Results for crystals of three elements: Debye temperature and density

Runs with PBE in CP2K 2026.2 give the Debye temperature and density of 19 crystals of three elements shown below. The calculations do not produce the mean atomic mass. The formula determines it.

```
crystal      structure  elastic Debye temperature (K)  density (g/cm³)  mean atomic mass (u)
Pb2SeS              Cm                            159             7.24                 131.4
LaSnPb2         P4/mmm                            155             9.19                 168.0
NiPtAs4         P2_1/c                            358             8.72                  92.2
WSiAs           P4/nmm                            377            10.14                  95.6
Na2BrCl         P4/mmm                            251             2.59                  40.3
Cd3Te2Se          P3m1                            162             5.42                 111.9
AlAuO2            R-3m                            413             9.39                  64.0
BaSrF4            R-3m                            310             4.39                  50.2
Al4PN3           P-43m                            764             2.93                  22.6
Al3SbAs2         I-4m2                            346             3.79                  58.8
K2WCl6           Fm-3m                            157             3.17                  52.7
FeSeS         P2_12_12                            544             6.00                  55.6
CaY2Se4         spinel                            179             4.07                  76.3
SiSn3O8            R-3                            593             6.66                  42.7
Al2SbP           P-4m2                            374             3.39                  51.7
SiGe3Pb2            Cm                            217             6.26                 110.1
ZrPtGe    half-Heusler                            305             9.93                 119.6
Mg4SnN4          P-43m                            545             3.63                  30.2
Sc2AlN3          P-3m1                            885             4.20                  26.5
```

Of all entries, Sc2AlN3 has the highest Debye temperature, 885 K, and LaSnPb2 the lowest, 155 K. As a rule, where the Debye temperature is higher, the mean atomic mass is lower. Not every pair follows the rule. The Debye temperature of AlAuO2 is higher than that of Na2BrCl, 413 K against 251 K, yet its mean atomic mass, 64.0 u, is higher than that of Na2BrCl, 40.3 u. The mean Debye temperature is 731 K for the 3 crystals that contain nitrogen and 306 K for all others.